# Table of minimum optical phonon frequency, maximum zone-centre phonon frequency without LO shift and mean nearest-neighbour distance for crystals of space group P-3m1 that contain oxygen

This page collects calculated minimum optical phonon frequency, maximum zone-centre phonon frequency without LO shift and mean nearest-neighbour distance for 14 crystals of space group P-3m1 that contain oxygen. The calculations used MACE-MPA-0+D3(BJ) in MACE.

```
crystal     min. optical phonon at Γ (cm⁻¹)  max. phonon at Γ, no LO shift (cm⁻¹)  mean nearest-neighbour distance (Å)
LaIn2PO6                               −457                                 567.4                               2.1735
LaIn2AsO6                              −277                                 570.8                               2.1791
Sr3Nb2CdO9                             −169                                 833.9                               2.1528
BaSr2Zr3O9                             −144                                 800.5                               2.2550
LaIn2SbO6                              −138                                 588.4                               2.1830
TaAg3Sb2O9                             −133                                 857.5                               2.1412
BaHfP2O8                                −66                                1151.1                               1.6996
Sr3ZrTi2O9                              −61                                 842.9                               2.1266
RbNaSeO4                                −39                                 889.2                               1.9375
Sc2GaInO6                                46                                 609.6                               2.0677
LaAl2BiO6                                70                                 821.0                               1.9653
LaScAl2O6                               107                                 799.2                               1.9338
CdH2O2                                  225                                3712.4                               1.2460
MgH2O2                                  282                                3759.9                               1.1960
```

The mean nearest-neighbour distance ranges from 1.1960 Å for MgH2O2 to 2.2550 Å for BaSr2Zr3O9. The mean nearest-neighbour distance and the minimum optical phonon frequency tend to move in opposite directions.

The tendency does not hold for BaSr2Zr3O9 compared with LaIn2PO6. BaSr2Zr3O9 has the larger mean nearest-neighbour distance, 2.2550 Å against 2.1735 Å. Its minimum optical phonon frequency of −144 cm⁻¹ is still higher than the −457 cm⁻¹ of LaIn2PO6. LaIn2PO6 has a mean nearest-neighbour distance of 2.1735 Å and LaIn2SbO6 one of 2.1830 Å. Their minimum optical phonon frequency values, −457 cm⁻¹ and −138 cm⁻¹, lie well apart. In the series LaIn2PO6 2.1735 Å, LaIn2AsO6 2.1791 Å, LaIn2SbO6 2.1830 Å, each heavier element gives a larger value of mean nearest-neighbour distance.

The table follows the usual convention of writing imaginary phonon frequencies as negative values. A structure with such a frequency is not stable in this form.